### Titanium-doped crystals: maximum gap near the Fermi level, distance to the site's neighbours and change in volume per atom

This table contains 18 titanium-doped crystals and their maximum gap near the Fermi level, distance to the site's neighbours and change in volume per atom, each calculated with r2SCAN+D3(BJ) in the unnamed plane-wave code.

```
crystal       crystal structure                      defect  max. gap near the Fermi level (eV)  mean distance to neighbours (Å)  change in volume (%)
ZnTe                zinc blende  Ti-doped, cell of 32 atoms                                1.09                           2.7441                 1.151
InSe                        R3m  Ti-doped, cell of 28 atoms                                0.68                           2.6450                −3.664
In2Si2O7                   C2/m  Ti-doped, cell of 44 atoms                                3.35                           2.0756                −1.102
HfSe2                 CdI2 type  Ti-doped, cell of 27 atoms                                0.58                           2.5861                −1.343
InBi3Se6                     Cm  Ti-doped, cell of 30 atoms                                0.68                           2.6791                −2.121
Sc5GaN6                   P-3m1  Ti-doped, cell of 48 atoms                                0.48                           2.1543                −0.983
SrZrTeO6                   P312  Ti-doped, cell of 54 atoms                                3.30                           1.9759                −1.075
Y3Al2GaIn2N8                 Cm  Ti-doped, cell of 32 atoms                                1.34                           2.1738                −3.236
Sb2TeSe2                    R3m  Ti-doped, cell of 35 atoms                                0.32                           2.7578                −0.516
ZnCuAgSnTe4                 I-4  Ti-doped, cell of 32 atoms                                0.27                           2.6346                −1.361
NbS3                        P-1  Ti-doped, cell of 32 atoms                                0.31                           2.5391                −0.888
LaYNb2O8                     C2  Ti-doped, cell of 24 atoms                                3.92                           1.8559                −0.805
Cu2ZnSnS4                   I-4  Ti-doped, cell of 40 atoms                                0.52                           2.3100                 0.969
YSc2In2N5                   R3m  Ti-doped, cell of 40 atoms                                1.26                           2.2214                −1.955
ZrSnS4                    P-3m1  Ti-doped, cell of 24 atoms                                0.92                           2.4599                −1.885
Ba2LaTaO6                   R-3  Ti-doped, cell of 40 atoms                                3.68                           1.9743                −0.945
Bi3SbTe3Se3                  Cm  Ti-doped, cell of 30 atoms                                0.35                           2.7844                −1.802
K3TaO8                    I-42m  Ti-doped, cell of 48 atoms                                3.10                           1.9914                −0.452
```

Ti-doped LaYNb2O8 shows the largest maximum gap near the Fermi level, 3.92 eV, while Ti-doped ZnCuAgSnTe4 shows the smallest maximum gap near the Fermi level, 0.27 eV. Across the table, the distance to the site's neighbours generally falls as the maximum gap near the Fermi level rises.

The tendency does not hold for Ti-doped ZnTe and Ti-doped Sc5GaN6. The maximum gap near the Fermi level of Ti-doped ZnTe is larger, 1.09 eV against 0.48 eV, but its distance to the site's neighbours, 2.7441 Å, is larger than that of Ti-doped Sc5GaN6, 2.1543 Å. For the 5 crystals that contain oxygen, the mean maximum gap near the Fermi level is 3.47 eV. For the remaining crystals it is 0.68 eV.